**Calculated change in volume per atom, distance to the site's neighbours and maximum gap near the Fermi level of point defects in crystals that contain cadmium**

For 6 point defects in crystals that contain cadmium, change in volume per atom, distance to the site's neighbours and maximum gap near the Fermi level were computed at the rSCAN level using VASP and are summarized in the table.

```
crystal     crystal structure                      defect  change in volume (%)  mean distance to neighbours (Å)  max. gap near the Fermi level (eV)
Cd4Te3Se                P-43m   I-doped, cell of 32 atoms                 2.999                           3.1151                               1.020
MgCd6Te6Se                 Cm                    16.7% In                 2.269                           2.8344                               0.479
CdSe                 wurtzite  Bi-doped, cell of 36 atoms                 1.552                           2.8422                               0.288
Mg2ZnCdS4                R-3m                    6.25% Cl                 1.086                           2.7790                               1.828
ZnCdTe2                  P3m1  Se-doped, cell of 36 atoms                -1.141                           2.6188                               1.212
CdS                       R3m                     14.3% N                -5.079                           2.3553                               0.214
```

The data give no consistent trend linking maximum gap near the Fermi level to change in volume per atom. Among the listed crystals, maximum gap near the Fermi level is largest for Mg2ZnCdS4 with 6.25% Cl (1.828 eV) and smallest for CdS with 14.3% N (0.214 eV).